## Change in volume per atom and distance to the site's neighbours of point defects in crystals that contain silicon

Listed below are change in volume per atom and distance to the site's neighbours of 12 point defects in crystals that contain silicon. All values were calculated with PBEsol using the unnamed plane-wave code.

```
crystal	crystal structure	defect	change in volume (%)	mean distance to neighbours (Å)
Ca5Si3	I4/mcm	Sn-doped, cell of 32 atoms	1.5	3.3008
ZrReSi	P-62m	Hf-doped, cell of 27 atoms	-0.2	2.8473
PdPtSi2	P2_1/m	In-doped, −3% biaxial strain in the (010) plane, cell of 32 atoms	1.2	2.7048
NiPt5SiGe3	Amm2	Sn-doped, cell of 30 atoms	1.4	2.6534
W3Si5Ge	Fmm2	V-doped, cell of 27 atoms	-0.6	2.5910
BaSi2	Pnma	F-doped, cell of 24 atoms	-0.3	2.5383
CoSi2	fluorite	Ga-doped, cell of 24 atoms	3.4	2.4923
Si7Ge4C	Cm	12.5% Ga	-0.2	2.3631
Co3NiSi8	Cmmm	3.12% Ge	0.5	2.3452
Si	Cmcm	2.78% Be	-1.5	2.2443
CaSiO3	cubic perovskite	Bi-doped, cell of 40 atoms	9.2	2.0374
SiC	R3m	12.5% B	2.5	2.0103
```

Of all entries, Bi-doped CaSiO3 has the largest change in volume per atom (9.2 %) and Si with 2.78% Be the smallest (−1.5 %). The table shows no clear tendency connecting change in volume per atom with distance to the site's neighbours.